# Calculated elastic constant C33 and volume per atom for crystals that contain antimony

Here are calculated elastic constant C33 and volume per atom for 8 crystals that contain antimony. The calculations were done with PET-OMat-S in UPET.

```
crystal     structure  C33 (GPa)  volume per atom (Å³)
AlGaInSb3      P6_3mc         91                  32.3
Al2InSb3         P3m1         87                  32.2
In4Sb2AsP         R3m         82                  32.2
GaIn2Sb2As      I-4m2         61                  32.0
Ga4B3Sb7          R3m        128                  24.7
Ga7SbAs6        I-4m2         90                  24.7
YCd4SbO4       P4/mmm        101                  18.5
Li6CoSb2        P-62m         79                  17.9
```

Of all entries, AlGaInSb3 has the largest volume per atom, at 32.3 Å³, and Li6CoSb2 has the smallest, at 17.9 Å³. I see no clear relation between volume per atom and elastic constant C33 in this table. The 4 crystals that contain indium have a mean volume per atom of 32.2 Å³. The others average 21.4 Å³.